**Calculated elastic constant C44 and mean nearest-neighbour distance of crystals of two elements**

I calculated the elastic constant C44 and mean nearest-neighbour distance of 10 crystals of two elements with PBE in VASP and list the results in the table below.

\begin{tabular}{lrrr}
\hline
crystal & structure & C44 (GPa) & mean nearest-neighbour distance (Å) \\
\hline
TaN & WC type & 234 & 2.24 \\
GeO2 & rutile & 130 & 1.90 \\
Be5Au & F-43m & 112 & 2.28 \\
AlCo3 & Cu3Au type & 94 & 2.53 \\
Ag3Ru & Cu3Au type & 59 & 2.87 \\
ZrB & rock salt & 55 & 2.45 \\
Cu2S & antifluorite & 31 & 2.42 \\
WS3 & ReO3 type & 23 & 2.34 \\
AlSb & wurtzite & 23 & 2.70 \\
BaCl2 & fluorite & 9 & 3.21 \\
\hline
\end{tabular}

As a rule, though not without exceptions, the crystals with a larger mean nearest-neighbour distance are those whose elastic constant C44 is lower. An exception: Ag3Ru has a larger mean nearest-neighbour distance than WS3 (2.87 Å against 2.34 Å), yet its elastic constant C44 of 59 GPa is higher than the 23 GPa of WS3.

Of all entries, BaCl2 has the largest mean nearest-neighbour distance (3.21 Å) and GeO2 the smallest (1.90 Å). A nearly identical mean nearest-neighbour distance (2.24 Å for TaN, 2.28 Å for Be5Au) does not imply a similar elastic constant C44: the values are 234 GPa and 112 GPa.